### Calculated distance to the site's neighbours and change in volume per atom of point defects in crystals that contain carbon

Here are the distance to the site's neighbours and change in volume per atom I calculated for 13 point defects in crystals that contain carbon, using MACE-MPA-0+D3(BJ) as implemented in MACE.

```
crystal	crystal structure	defect	mean distance to neighbours (Å)	change in volume (%)
TiSiC2	P3m1	16.7% Bi	2.2644	4.8
Si3Sn2C5	R3m	Bi-doped, cell of 30 atoms	2.3153	4.5
CuSeCN	R3m	Cl-doped, cell of 32 atoms	1.6170	2.5
C	P6_3/mmc	As-doped, cell of 72 atoms	1.7899	2.3
Si2GeC	I-42d	Sb-doped, cell of 32 atoms	2.5548	2.0
Al4C3	R-3m	Tl-doped, cell of 49 atoms	2.1112	1.9
TiGeC2	P6_3mc	In-doped, cell of 32 atoms	2.2172	1.7
SiSnC2	P3m1	16.7% Bi	2.2982	1.6
SiC	R3m	In-doped, +2% biaxial strain in the (111) plane, cell of 32 atoms	2.1373	1.2
GeC	P3m1	N-doped, cell of 30 atoms	2.0373	0.3
SnC	P3m1	6.67% N	2.1885	0.1
TiC	zinc blende	12.5% N	2.0127	-0.7
Cs4PdPtC4	P-3m1	25% Ba	3.7544	-6.6
```

Of all the crystals in the table, Cs4PdPtC4 with 25% Ba has the largest distance to the site's neighbours, at 3.7544 Å, while Cl-doped CuSeCN has the smallest, at 1.6170 Å. In this set of crystals, knowing the distance to the site's neighbours tells you little about the change in volume per atom.